### Films with (100) faces: mean nearest-neighbour distance and surface energy

Below, mean nearest-neighbour distance and surface energy for 10 films with (100) faces. All of it was calculated in SevenNet at the SevenNet-0 level.

| crystal | crystal structure | film | mean nearest-neighbour distance (Å) | surface energy (J/m²) |
|---|---|---|---|---|
| BeO(100) | P4_2/mnm | 11.6 Å | 1.59 | 0.78 |
| Al2In2S5O(100) | C2 | 9.1 Å | 2.17 | 0.32 |
| Hf4CN(100) | Cmmm | 3.8 Å | 2.23 | 2.12 |
| AlIn2As2N(100) | Imm2 | 7.7 Å | 2.29 | 0.29 |
| NbVS4(100) | Cmmm | 4.1 Å | 2.35 | 0.67 |
| Al6CuPt2(100) | I4/mmm | 8.3 Å | 2.49 | 1.06 |
| In5As2P3(100) | I-4m2 | 6.3 Å | 2.58 | 0.47 |
| TiGe2(100) | Fddd | 3.7 Å | 2.61 | 1.05 |
| Cd2TeSe(100) | Pmn2_1 | 6.7 Å | 2.68 | 0.21 |
| ZrGe(100) | Pnma | 14.2 Å | 2.72 | 1.78 |

Looking at mean nearest-neighbour distance, the range runs from 1.59 Å for BeO(100) up to 2.72 Å for ZrGe(100). There is no clear pattern between surface energy and mean nearest-neighbour distance across these crystals.